Worked example: band gap, density and effective electron mass of crystals of space group Cm

The values in the table are not measured but calculated: band gap, density and effective electron mass for 6 crystals of space group Cm, obtained with PBEsol in VASP.

```
crystal	band gap (eV)	density (g/cm³)	electron mass (mₑ)
Cs3RbSe6	0.631	4.525	0.5
Al3In3SbAs2P3	0.655	4.364	0.1
B3AsP2	0.885	3.839	0.3
Cd5PbTeS5	1.184	5.389	0.4
ZrTiN2O	1.204	5.614	1.2
Li3AuH4O4	2.039	4.463	0.7
```

In this set, no crystal has a density above that of ZrTiN2O (5.614 g/cm³), and none has one below that of B3AsP2 (3.839 g/cm³). As a rule, the effective electron mass and the density rise together here, although the rule need not hold for every pair. Not every pair follows this. Although Li3AuH4O4 has a larger effective electron mass than Cd5PbTeS5 (0.7 mₑ against 0.4 mₑ), its density is lower (4.463 g/cm³ against 5.389 g/cm³).